Crystals that contain gallium, calculated elastic constant C44, elastic constant C33 and shear modulus

Each row gives the elastic constant C44, elastic constant C33 and shear modulus of one of 6 crystals that contain gallium, as calculated with PBEsol in VASP 6.6.1.

```
crystal   structure  C44 (GPa)  C33 (GPa)  shear modulus (GPa)
CsGaF4        I-4m2       9.15       22.6                    7
KGaS2         I-42d      17.16       27.8                   11
GaHgSbSe        R3m      20.56      100.4                   23
Ga2Se3         R-3c      11.16      118.7                   19
GaCdAsSe        R3m      23.23      119.5                   27
TaGaC2       P6_3mc      40.30      279.6                   62
```

Of all entries, TaGaC2 has the highest shear modulus, at 62 GPa, and CsGaF4 the lowest, at 7 GPa. As a rule, a higher elastic constant C44 goes with a higher shear modulus, though not in every case. KGaS2 goes against this: its elastic constant C44 is higher than that of Ga2Se3 (17.16 GPa against 11.16 GPa), yet its shear modulus is lower (11 GPa against 19 GPa).